For 9 crystals that contain gallium, the estimated Vickers hardness, bulk modulus, longitudinal speed of sound and transverse speed of sound were calculated with PBEsol using VASP 6.6.1, and the results are given below.

| crystal | structure | estimated Vickers hardness (GPa) | bulk modulus (GPa) | longitudinal speed of sound (km/s) | transverse speed of sound (km/s) |
|---|---|---|---|---|---|
| Al5GaN6 | Pm | 17.66 | 199.89 | 9.730 | 5.58 |
| GaInAsP | Pm | 5.47 | 67.97 | 4.802 | 2.68 |
| Al2GaInSbAsP2 | Cm | 4.92 | 65.61 | 5.050 | 2.76 |
| AlGa2In3Sb6 | C222 | 3.64 | 46.73 | 3.810 | 2.11 |
| GaIn3Sb4 | Amm2 | 3.24 | 44.38 | 3.594 | 1.95 |
| Ga3In2Sb5 | Imm2 | 3.88 | 47.37 | 3.807 | 2.14 |
| GaInP2 | R3m | 6.04 | 73.31 | 5.301 | 2.98 |
| GaIn3N4 | P-4m2 | 9.26 | 145.47 | 5.788 | 3.01 |
| AlGa2InSb4 | P-42m | 3.90 | 48.75 | 3.968 | 2.21 |

At 9.730 km/s, Al5GaN6 showed the highest longitudinal speed of sound of the table. GaIn3Sb4 showed the lowest longitudinal speed of sound, at 3.594 km/s. As a tendency, the longitudinal speed of sound was higher for crystals with a higher transverse speed of sound. Against this tendency, the longitudinal speed of sound of Ga3In2Sb5 (3.807 km/s) was lower than that of AlGa2In3Sb6 (3.810 km/s), even though its transverse speed of sound was higher (2.14 km/s against 2.11 km/s). Of the entries, 5 contain antimony. Their mean longitudinal speed of sound was 4.046 km/s, compared with 6.405 km/s for the others.